Shear modulus, transverse speed of sound and elastic constant C13 of crystals of space group R3m

Calculations with PET-OMAD-S in UPET were carried out for 11 crystals of space group R3m. The table lists the resulting shear modulus, transverse speed of sound and elastic constant C13. The mean atomic mass was not a result of the calculations. It followed from the chemical formula.

```
crystal,shear modulus (GPa),mean atomic mass (u),transverse speed of sound (km/s),C13 (GPa)
InBP2,44.06,46.9,3.2,61
AlTlAsP,29.17,84.3,2.3,33
GaBN2,135.77,27.1,5.1,113
AlGa4P4N,45.45,44.4,3.3,49
In3Au2Sn,12.15,142.9,1.1,60
In5As2PN2,25.59,78.3,2.1,48
Ti3VWC5,159.89,43.8,4.6,191
TiCdBi2,7.13,144.6,0.9,34
ZnCdSeS,21.91,72.2,2.1,40
Ga3InSb3As,25.71,95.5,2.1,27
Zn4Te2SeS,26.65,78.5,2.2,32
```

The highest elastic constant C13 in the table belonged to Ti3VWC5, at 191 GPa, and the lowest to Ga3InSb3As, at 27 GPa. In most cases, the crystals with the higher mean atomic mass showed the lower elastic constant C13. Against the tendency, In3Au2Sn shows a higher mean atomic mass than ZnCdSeS (142.9 u vs. 72.2 u), while its elastic constant C13 is higher (60 GPa vs. 40 GPa). AlGa4P4N and Ti3VWC5 had nearly the same mean atomic mass (44.4 u and 43.8 u) but clearly different elastic constant C13: 49 GPa against 191 GPa.

Whether each of these crystals could be synthesised was outside what the calculations showed. Some had been proposed only on paper.